# Computed net spin moments per atom for crystals that contain nickel

The table below lists the net spin moments per atom of 20 crystals that contain nickel, as calculated with WC in FLEUR MaX-R8.1. Before the present calculations, PBE had been used to relax the crystal structures. The mean atomic mass listed in the table is not a result of the calculations but follows directly from the chemical formula.

| crystal | structure | mean atomic mass (u) | net moment per atom (μB) |
|---|---|---|---|
| Fe3NiB4 | Pm | 33.7 | 0.31 |
| Fe2Ni | I4/mmm | 56.8 | 1.86 |
| Mn2CoNi | Pmm2 | 56.9 | 0.00 |
| Fe4CoNi2 | R-3m | 57.1 | 1.97 |
| FeNi | P4/mmm | 57.3 | 1.62 |
| FeCoNi | Pmm2 | 57.8 | 1.57 |
| Co2NiCu | I4/mmm | 60.0 | 0.98 |
| CoNiCu | Fmm2 | 60.4 | 0.73 |
| Ni7Pd | Fm-3m | 64.7 | 0.61 |
| CoNi2PtB2 | Fmm2 | 65.5 | 0.16 |
| Co2NiRu | P4/mmm | 69.4 | 1.01 |
| Fe4Ni2Pt | R-3m | 76.5 | 1.85 |
| Ni5Pt | Cmmm | 81.4 | 0.60 |
| NiPd | CsCl type | 82.6 | 0.50 |
| MnCoNiPt | P4mm | 91.9 | 1.22 |
| FeNi2Pt | R-3m | 92.1 | 1.05 |
| Ni2CuPt | P-6m2 | 94.0 | 0.33 |
| Fe2Ni3Pt2 | I4/mmm | 96.8 | 1.14 |
| FeNiPt | P3m1 | 103.2 | 1.24 |
| FeNiPtW | P4mm | 123.4 | 0.82 |

For these crystals, net spin moment per atom and mean atomic mass appear to vary independently of each other. Taking separately the 10 crystals that contain iron, one obtains a mean net spin moment per atom of 1.34 μB. The other crystals give a mean of 0.61 μB.